# Density of states near the Fermi level and density of crystals that contain copper: calculated values

The table below lists the density of states near the Fermi level and density of 18 crystals that contain copper, as they were calculated with r2SCAN in the unnamed plane-wave code. Unlike the other columns, the mean atomic mass was not calculated but taken from the chemical formula.

```
crystal     structure  DOS within 0.2 eV of the Fermi level (states/eV per atom)  mean atomic mass (u)  density (g/cm³)
Al2Cu          P2_1/m                                                       0.27                    39             4.59
TiCu             P3m1                                                       0.84                    56             6.31
LaCu2          P6/mmm                                                       0.58                    89             7.14
CuRu3           P-6m2                                                       0.71                    92            11.52
ZnCuO2           C2/m                                                       0.56                    40             7.05
Cu2Pt          I4/mmm                                                       0.34                   107            13.99
TaAlCuAg         P4mm                                                       0.29                    95            10.38
SrZnCuGe2       I-4m2                                                       0.22                    72             6.27
CuAgSb2         P-3m1                                                       0.42                   104             7.97
SrCuO2         P4/mmm                                                       0.17                    46             5.78
TiAlCoCu         P4mm                                                       0.63                    49             6.41
NiCuO2           R-3m                                                       0.45                    39             6.21
Cu3Sn           Fm-3m                                                       0.20                    77             9.13
TiCuRhW          P4mm                                                       0.69                   100            11.52
Nb2CuRu          Cmmm                                                       0.76                    88             9.48
Al4Cu            I4/m                                                       0.34                    34             3.80
TiAlNiCu        F-43m                                                       0.48                    49             6.35
In2CuAg4Au       Pmm2                                                       0.30                   115            10.83
```

The values of the density spanned the range between Al4Cu, with 3.80 g/cm³, and Cu2Pt, with 13.99 g/cm³. In most cases, a crystal with a higher density than another also had a higher mean atomic mass. This did not hold for ZnCuO2 and SrZnCuGe2. The density of ZnCuO2 was higher (7.05 g/cm³ against 6.27 g/cm³), while its mean atomic mass was lower (40 u against 72 u). Although the atoms of SrZnCuGe2 were heavier on average than those of ZnCuO2, SrZnCuGe2 had the lower density. This was because each atom occupied more space, 19.166 Å³ compared with 9.475 Å³, and density is mean atomic mass over volume per atom. The crystals LaCu2 and ZnCuO2 had nearly the same density, 7.14 g/cm³ and 7.05 g/cm³, but clearly different values of the mean atomic mass: 89 u and 40 u. It should be kept in mind that some of these crystals existed only on paper, and calculations of this kind did not establish whether each could be made.